Crystals of two elements, calculated volume per atom, formation energy and density

For 8 crystals of two elements, we calculated the volume per atom, formation energy and density with PET-OMAD-S, using UPET 0.3.1. The results are collected in the table below. The mean atomic mass is listed for reference and follows from the formula, not from any calculation.

```
crystal  structure  volume per atom (Å³)  formation energy (eV/atom)  density (g/cm³)  mean atomic mass (u)
Hf5Nb           Cm                21.031                      0.0744           12.966                164.23
W2Mo     CdI2 type                15.588                     -0.0022           16.462                154.54
TaC       P6_3/mmc                12.921                     -0.4679           12.399                 96.48
Mg3Ag5        C222                17.288                     -0.1890            7.351                 76.53
SiGe7           R3                20.424                      0.1139            5.452                 67.06
SrMg     CsCl type                35.080                     -0.0600            2.649                 55.96
ZnS       wurtzite                19.227                     -0.8271            4.208                 48.72
Si3N4         P31c                10.540                     -1.2561            3.157                 20.04
```

Of all entries, W2Mo has the highest density (16.462 g/cm³), while SrMg has the lowest (2.649 g/cm³). As a rule, the mean atomic mass tends to be higher where the density is higher.

Against the tendency, the mean atomic mass of W2Mo is lower than that of Hf5Nb (154.54 u against 164.23 u), even though W2Mo has the higher density (16.462 g/cm³ against 12.966 g/cm³). Density is the mean atomic mass divided by the volume per atom. The atoms of Hf5Nb are heavier than those of W2Mo, yet Hf5Nb is less dense, because its volume per atom of 21.031 Å³ is larger than the 15.588 Å³ of W2Mo.